Computed density and mean nearest-neighbour distance for a set of crystals of space group P4/mmm that contain tellurium

The following table reports calculated density and mean nearest-neighbour distance for 11 crystals of space group P4/mmm that contain tellurium. The calculations were made with PET-MAD-S 1.6, and UPET 0.3.1 was used throughout. The mean atomic mass given in the table is determined by the composition alone and does not derive from the calculations.

<table>
<tr><th>crystal</th><th>mean atomic mass (u)</th><th>density (g/cm³)</th><th>mean nearest-neighbour distance (Å)</th></tr>
<tr><td>HfTeH2</td><td>77.03</td><td>6.06</td><td>2.16</td></tr>
<tr><td>CdSnTeS</td><td>97.69</td><td>6.10</td><td>2.88</td></tr>
<tr><td>HgGeTeS</td><td>108.22</td><td>7.28</td><td>2.87</td></tr>
<tr><td>ZnSn3Te4</td><td>116.49</td><td>6.38</td><td>3.01</td></tr>
<tr><td>ZnPtTeSe</td><td>116.76</td><td>9.46</td><td>2.72</td></tr>
<tr><td>HgSnTeS</td><td>119.74</td><td>7.36</td><td>2.85</td></tr>
<tr><td>MgHgTe2</td><td>120.02</td><td>7.23</td><td>3.02</td></tr>
<tr><td>CdSn3Te4</td><td>122.37</td><td>6.48</td><td>3.11</td></tr>
<tr><td>CdPb3Te2S2</td><td>131.67</td><td>7.41</td><td>3.06</td></tr>
<tr><td>HgPbTeS</td><td>141.86</td><td>8.34</td><td>2.95</td></tr>
<tr><td>CdPbTe2</td><td>143.70</td><td>7.51</td><td>3.16</td></tr>
</table>

The mean atomic mass generally increases with the density. Where the density is higher, the mean atomic mass is for the most part higher too. The tendency does not hold for ZnPtTeSe and CdSn3Te4. With a density of 9.46 g/cm³, ZnPtTeSe lies above CdSn3Te4 at 6.48 g/cm³, yet the mean atomic mass of ZnPtTeSe is lower, with 116.76 u against 122.37 u. That CdSn3Te4 is less dense than ZnPtTeSe is explained by the volume per atom. The value for CdSn3Te4 is 31.364 Å³ and that for ZnPtTeSe is 20.484 Å³, which more than compensates for the heavier atoms of CdSn3Te4. Of the crystals in the table, ZnPtTeSe has the highest density, at 9.46 g/cm³, and HfTeH2 the lowest, at 6.06 g/cm³.